The table below lists the effective electron mass, maximum zone-centre phonon frequency without LO shift and elastic constant C12 of 14 crystals that contain barium, all calculated with PBE in VASP 6.6.1.

```json
[
  {"crystal": "CsBa2AsCl2 (P-6m2)", "electron mass (mₑ)": 0.326, "max. phonon at Γ, no LO shift (cm⁻¹)": 160, "C12 (GPa)": 16.85},
  {"crystal": "BaMg2AsP (P4mm)", "electron mass (mₑ)": 0.353, "max. phonon at Γ, no LO shift (cm⁻¹)": 362, "C12 (GPa)": 10.37},
  {"crystal": "Ba3CaCl8 (Pm-3m)", "electron mass (mₑ)": 0.592, "max. phonon at Γ, no LO shift (cm⁻¹)": 196, "C12 (GPa)": 18.05},
  {"crystal": "Ba2TiSnO6 (Fm-3m)", "electron mass (mₑ)": 0.464, "max. phonon at Γ, no LO shift (cm⁻¹)": 715, "C12 (GPa)": 91.49},
  {"crystal": "BaCd2AsP (P4mm)", "electron mass (mₑ)": 0.207, "max. phonon at Γ, no LO shift (cm⁻¹)": 267, "C12 (GPa)": 14.66},
  {"crystal": "Ba4TeSe3 (Pm-3m)", "electron mass (mₑ)": 0.409, "max. phonon at Γ, no LO shift (cm⁻¹)": 126, "C12 (GPa)": 12.47},
  {"crystal": "BaCaHf2O6 (P4/mmm)", "electron mass (mₑ)": 0.489, "max. phonon at Γ, no LO shift (cm⁻¹)": 788, "C12 (GPa)": 82.95},
  {"crystal": "Ba2SrO3 (P-3m1)", "electron mass (mₑ)": 0.505, "max. phonon at Γ, no LO shift (cm⁻¹)": 392, "C12 (GPa)": 45.38},
  {"crystal": "Ba4Se3O (Pm-3m)", "electron mass (mₑ)": 0.435, "max. phonon at Γ, no LO shift (cm⁻¹)": 135, "C12 (GPa)": 16.15},
  {"crystal": "Ba2TaBiO6 (Fm-3m)", "electron mass (mₑ)": 0.681, "max. phonon at Γ, no LO shift (cm⁻¹)": 777, "C12 (GPa)": 65.25},
  {"crystal": "Ba2Sn3PbO9 (P4/mmm)", "electron mass (mₑ)": 0.185, "max. phonon at Γ, no LO shift (cm⁻¹)": 693, "C12 (GPa)": 81.93},
  {"crystal": "Ba3CaBr8 (Pm-3m)", "electron mass (mₑ)": 0.476, "max. phonon at Γ, no LO shift (cm⁻¹)": 126, "C12 (GPa)": 14.13},
  {"crystal": "Ba2ZrTiO6 (Fm-3m)", "electron mass (mₑ)": 0.642, "max. phonon at Γ, no LO shift (cm⁻¹)": 740, "C12 (GPa)": 91.98},
  {"crystal": "Ba2ZrPbO6 (Fm-3m)", "electron mass (mₑ)": 0.360, "max. phonon at Γ, no LO shift (cm⁻¹)": 707, "C12 (GPa)": 72.94}
]
```

The 8 crystals that contain oxygen have a mean maximum zone-centre phonon frequency without LO shift of 618 cm⁻¹, while the rest have a mean of 206 cm⁻¹. In most cases, a crystal whose elastic constant C12 is higher also has a higher maximum zone-centre phonon frequency without LO shift. Compare Ba4Se3O with BaMg2AsP. Although Ba4Se3O has the higher elastic constant C12 of the two (16.15 GPa and 10.37 GPa), its maximum zone-centre phonon frequency without LO shift of 135 cm⁻¹ is lower than the 362 cm⁻¹ of BaMg2AsP.